The following 11 crystals that contain scandium are listed with their elastic constant C13, mean nearest-neighbour distance and elastic constant C44, as calculated in UPET with PET-OMat-S.

```
crystal    structure  C13 (GPa)  mean nearest-neighbour distance (Å)  C44 (GPa)
ScIn3C3        P-6m2         39                                2.173      11.66
MgSc2N      P6_3/mmc         24                                2.482      18.01
ScAlN2          P3m1        123                                1.953      63.42
Sc6AlGaC2     P4/mmm         40                                2.433      78.08
ScAl2RuO6         R3        119                                1.918      81.10
Y3Sc2AlN6       P3m1         80                                2.305     110.94
YSc2InN4       I-4m2        105                                2.262     125.18
YScAl2N4         R3m         73                                2.179     125.38
Sc4InN5       I4/mmm        111                                2.242     135.52
Sc7AlN8         R-3m         86                                2.227     135.80
ScAlN2        P4/mmm        124                                2.166     186.64
```

Mean nearest-neighbour distance and elastic constant C13 tend to move in opposite directions: where mean nearest-neighbour distance is larger, elastic constant C13 is mostly lower. Against the tendency: mean nearest-neighbour distance 2.262 Å for YSc2InN4 and 2.173 Å for ScIn3C3, elastic constant C13 105 GPa and 39 GPa. The elastic constant C13 of YSc2InN4 is thus higher despite its larger mean nearest-neighbour distance. Compared with YScAl2N4, Sc4InN5 too has the larger mean nearest-neighbour distance (2.242 Å against 2.179 Å) but an elastic constant C13 that is higher (111 GPa against 73 GPa). The largest mean nearest-neighbour distance belongs to MgSc2N, at 2.482 Å. The smallest belongs to ScAl2RuO6, at 1.918 Å. Although ScIn3C3 and ScAlN2 (P4/mmm) are nearly equal in mean nearest-neighbour distance, at 2.173 Å and 2.166 Å, their elastic constant C13 differs clearly, at 39 GPa and 124 GPa.